**Crystals that contain selenium: band gap, mean nearest-neighbour distance and density**

For 10 crystals that contain selenium, the table gives the band gap, mean nearest-neighbour distance and density as obtained from OFR2 calculations carried out with VASP. Unlike the other columns, the mean atomic mass needs no calculation. It is fixed by the formula alone.

```
crystal        structure  band gap (eV)  mean nearest-neighbour distance (Å)  density (g/cm³)  mean atomic mass (u)
MgSe         zinc blende            3.0                                2.555            3.339                  51.6
AlCdAsSe             R3m            1.3                                2.474            4.859                  73.3
Cd4SeS3               Cm            1.1                                2.543            5.042                  78.1
BeCu2GeSe4           I-4            0.4                                2.295            5.450                  65.6
Cd4Te2SeS             Cm            0.7                                2.635            5.615                 102.0
ZnCu2GeSe4         I-42m            0.0                                2.390            5.627                  72.6
InCd2AgSe4         I-42m            0.4                                2.610            5.692                  95.4
Ba3CaRu2Se9        P-3m1            0.0                                2.670            5.776                  91.0
Cd4Te3Se           P-43m            0.8                                2.719            5.798                 113.9
NiTeSe              P3m1            0.0                                2.463            7.419                  88.4
```

As a rule, though not always, a crystal with a larger band gap has a lower density. The trend does not hold for Cd4Te3Se and ZnCu2GeSe4. With 0.8 eV, Cd4Te3Se has the larger band gap (against 0.0 eV for ZnCu2GeSe4), but its density is higher: 5.798 g/cm³ against 5.627 g/cm³.

Of the crystals listed, NiTeSe has the highest density, 7.419 g/cm³, and MgSe the lowest, 3.339 g/cm³. Among the entries, 3 crystals contain tellurium. Their density averages 6.277 g/cm³, while the others average 5.112 g/cm³.